Computed distance to the site's neighbours and change in volume per atom for point defects in crystals that contain tin

Listed below are 11 point defects in crystals that contain tin together with their distance to the site's neighbours and change in volume per atom. These values were obtained from r2SCAN calculations in the unnamed code.

```
crystal       crystal structure                      defect  mean distance to neighbours (Å)  change in volume (%)
CdAg2SnSe2S2               Fmm2   O-doped, cell of 32 atoms                            2.249                  -2.6
Cu2ZnSnSe4                I-42m  Pt-doped, cell of 32 atoms                            2.443                  -1.9
Rh2Sn                      Pnma                      25% In                            2.759                  -0.2
Pd9Sn2Bi                 P4/mmm                    12.5% Cd                            2.849                  -0.2
Au5Sn                       R32                     2.5% Ga                            2.965                   0.2
SiGe6Sn                    P3m1  Sb-doped, cell of 32 atoms                            2.636                   0.5
Si3GeSn                     R3m  Al-doped, cell of 30 atoms                            2.480                   0.6
ZnCuAgSnTe4                 I-4  Bi-doped, cell of 32 atoms                            2.985                   0.7
TaSnS2                 P6_3/mmc  Se-doped, cell of 32 atoms                            2.579                   0.8
Ge3Sn                      P3m1                      25% Sb                            2.669                   0.9
ZnIn2SnAs4                I-42m  Ga-doped, cell of 32 atoms                            2.486                   1.0
```

The largest change in volume per atom in the table belongs to Ga-doped ZnIn2SnAs4 (1.0 %). The smallest belongs to O-doped CdAg2SnSe2S2 (-2.6 %). The values of distance to the site's neighbours do not follow those of change in volume per atom in any recognizable pattern here.